### Calculated volume per atom and density for crystals of space group P4/mmm that contain oxygen

For 14 crystals of space group P4/mmm that contain oxygen, the volume per atom and density were calculated with PET-OMat-S. The calculations were done in UPET 0.3.1. The table shows the results. The mean atomic mass is not a calculated result. It follows directly from the chemical formula.

```
crystal    volume per atom (Å³)  density (g/cm³)  mean atomic mass (u)
TiH2O                     12.54              2.2                 16.47
KTi2AlO6                  11.55              3.7                 25.78
Sr2VCrO6                  11.91              5.2                 37.42
ScVSn2O6                  12.77              5.6                 42.93
CsYCr2O6                  12.06              5.8                 42.18
Sr2NbRuO6                 13.12              5.9                 46.52
K2TaSbO6                  13.04              6.1                 47.69
SrCdO2                    15.68              6.1                 58.01
Ba2TiNbO6                 13.76              6.2                 51.14
La2VCrO6                  12.25              6.5                 47.68
K2TaBiO6                  14.27              6.6                 56.41
La2TiInO6                 13.51              6.6                 53.65
Ba2TaGaO6                 13.77              7.5                 62.13
HfVCu2O4                  10.62              8.2                 52.56
```

Crystals with a larger volume per atom tend to have a higher mean atomic mass as well. This is a general trend and not a strict rule. Comparing TiH2O and HfVCu2O4 shows an exception. The volume per atom is larger for TiH2O (12.54 Å³) than for HfVCu2O4 (10.62 Å³). The mean atomic mass, however, is lower for TiH2O (16.47 u) than for HfVCu2O4 (52.56 u). The volume per atom ranges from 10.62 Å³ for HfVCu2O4 to 15.68 Å³ for SrCdO2.